### Computed values of formation energy, effective hole mass and band gap for crystals that contain phosphorus

This table presents the formation energy, effective hole mass and band gap of 10 crystals that contain phosphorus. The values were computed with PBEsol using VASP.

\begin{tabular}{lrrr}
\hline
crystal & formation energy (eV/atom) & hole mass (mₑ) & band gap (eV) \\
\hline
ZnAlPS (R3m) & -0.70 & 0.36 & 2.0 \\
LiHgPO4 (Pnma) & -1.82 & 1.76 & 1.6 \\
Al5In3P8 (Cm) & -0.42 & 0.29 & 1.4 \\
Al5AsP4 (R3m) & -0.54 & 0.36 & 1.2 \\
Sc3AlGa4P8 (Fmm2) & -0.56 & 0.82 & 1.0 \\
Al4GaAs2P3 (R3m) & -0.49 & 0.26 & 1.0 \\
Cs2Zr2Au2PN3 (Fmm2) & -0.55 & 0.34 & 0.7 \\
Li4Si2PN3 (Amm2) & -0.28 & 0.90 & 0.5 \\
AlGaTlP3 (P3m1) & -0.21 & 0.15 & 0.5 \\
Al4Sb2AsP (R3m) & -0.24 & 0.24 & 0.5 \\
\hline
\end{tabular}

As a rule, those crystals whose formation energy is higher have an effective hole mass that is smaller. Not every crystal fits. Li4Si2PN3 has a higher formation energy than Cs2Zr2Au2PN3 (−0.28 eV/atom against −0.55 eV/atom), but a larger effective hole mass (0.90 mₑ against 0.34 mₑ). The effective hole mass is largest for LiHgPO4, with 1.76 mₑ, and smallest for AlGaTlP3, with 0.15 mₑ. Averaged over the 7 crystals that contain aluminium, the effective hole mass is 0.35 mₑ. For the remaining crystals the average is 1.00 mₑ.